The table lists the density and volume per atom of 7 crystals of space group Cm, calculated with PBE in VASP. Unlike the other columns, the mean atomic mass was derived from the formula rather than calculated.

```
crystal,density (g/cm³),mean atomic mass (u),volume per atom (Å³)
Be4S,2.0,14,11.16
Al2BP3,2.5,26,17.80
NbSiN3,3.9,33,13.88
GaP,4.0,50,20.86
Al5InAs6,4.0,58,24.39
HfN,10.8,96,14.77
BeCd3Te4,5.5,107,32.55
```

Across the table, the volume per atom and the mean atomic mass mostly increased together. The tendency did not hold for GaP compared with HfN: with a larger volume per atom (20.86 Å³ against 14.77 Å³), GaP had a lower mean atomic mass, 50 u against 96 u.

Calculations with PBE generally overestimate volumes slightly, which leads to slightly low densities.